### Films that contain tellurium: surface energy and mean nearest-neighbour distance

The table below lists the surface energy and mean nearest-neighbour distance of 13 films that contain tellurium. All values were calculated with PET-OMat-S in UPET 0.3.1.

| crystal | crystal structure | film | surface energy (J/m²) | mean nearest-neighbour distance (Å) |
|---|---|---|---|---|
| MgZnTe2(110) | Pmc2_1 | 11.6 Å | 0.23 | 2.6716 |
| GeTe(001) | Pnma | 4.3 Å | 0.14 | 2.7808 |
| Pb2TeSe(11-20) | R-3m | 4.4 Å | 0.17 | 2.9160 |
| ZnTe(110) | zinc blende | 17.1 Å | 0.23 | 2.6477 |
| MgTe(10-10) | P6_3mc | 11.8 Å | 0.37 | 2.7491 |
| Zn2CdHg2Te5(010) | Imm2 | 8.9 Å | 0.15 | 2.7268 |
| Mg3Te2S(11-20) | P-3m1 | 4.0 Å | 0.27 | 2.5681 |
| Zn2HgTe3(11-20) | P3m1 | 6.6 Å | 0.18 | 2.6671 |
| CsKTe3(110) | Cmc2_1 | 20.8 Å | 0.12 | 3.1764 |
| Cd2TeSe(100) | P4/nmm | 6.2 Å | 0.38 | 2.7675 |
| FeTeS(100) | Pmn2_1 | 9.0 Å | 0.78 | 2.2745 |
| Zn5TeS4(100) | I-4m2 | 5.9 Å | 0.36 | 2.3423 |
| Sn5Te4Se(11-20) | R-3m | 8.8 Å | 0.17 | 2.9447 |

No crystal here exceeds CsKTe3(110) in mean nearest-neighbour distance, which reaches 3.1764 Å, and none falls below FeTeS(100), which comes to 2.2745 Å. The surface energy and the mean nearest-neighbour distance move mostly in opposite directions: a higher surface energy usually goes with a smaller mean nearest-neighbour distance. The surface energy of Cd2TeSe(100) is higher than that of ZnTe(110), 0.38 J/m² compared with 0.23 J/m², and still its mean nearest-neighbour distance is larger: 2.7675 Å for Cd2TeSe(100), 2.6477 Å for ZnTe(110). The tendency is broken by MgTe(10-10) and Zn2HgTe3(11-20) as well. Here the higher surface energy belongs to MgTe(10-10), 0.37 J/m² as opposed to 0.18 J/m², whereas the mean nearest-neighbour distance is larger for MgTe(10-10) (2.7491 Å) than for Zn2HgTe3(11-20) (2.6671 Å).